The table below lists the calculated outward shift of the neighbours, maximum shift of a host atom and defect formation energy of 9 point defects in crystals that contain silicon. All values were obtained with PET-MAD-S 1.6 in UPET 0.3.1.

```
crystal   crystal structure                                                                                          defect  mean outward shift of neighbours (Å)  max. shift of a host atom (Å)  defect formation energy (eV)
Si3Ge5                   Cm                                               Ge-on-Si antisite (site 2 of 3), cell of 32 atoms                                  0.04                           0.04                         0.008
W2MoSi6                Fmmm                                       Si vacancy (next to 3 Mo, 5 Si and 2 W), cell of 26 atoms                                 -0.02                           0.15                         1.922
Ti2SiGe                Pmmm                                                                    Si vacancy, cell of 31 atoms                                 -0.03                           0.18                         1.336
TaSi3C4                P3m1                                                C-on-Si antisite (site 1 of 3), cell of 32 atoms                                 -0.18                           0.18                         4.618
Si3Ge                  Amm2  Ge-on-Si antisite (next to 4 Si), +0.75% biaxial strain in the (11-20) plane, cell of 32 atoms                                  0.03                           0.04                        -0.083
NiSi                  P2_13                                                             Si-on-Ni antisite, cell of 32 atoms                                  0.06                           0.14                         2.681
Si3C                  P-4m2                                                     Si vacancy (next to 4 Si), cell of 31 atoms                                 -0.24                           0.43                        -1.058
Ta2Si                I4/mcm                                                             Ta-on-Si antisite, cell of 24 atoms                                  0.05                           0.06                         2.237
Pd6Si2Ge                P-6                                              Si-on-Pd antisite (11-fold site), cell of 27 atoms                                 -0.04                           0.45                         1.782
```

A larger outward shift of the neighbours usually goes along with a smaller maximum shift of a host atom, although the pattern is not strict. One departure from the rule concerns the Si-on-Ni antisite in NiSi and the Ge-on-Si antisite in Si3Ge. Although the Si-on-Ni antisite in NiSi has the larger outward shift of the neighbours (0.06 Å, compared with 0.03 Å), its maximum shift of a host atom of 0.14 Å is larger than the 0.04 Å of the Ge-on-Si antisite in Si3Ge. Among these crystals, the Si-on-Ni antisite in NiSi has the largest outward shift of the neighbours, at 0.06 Å, and the Si vacancy in Si3C the smallest, at -0.24 Å. Only neutral defects are treated, and the energies assume that atoms are exchanged with the pure elements.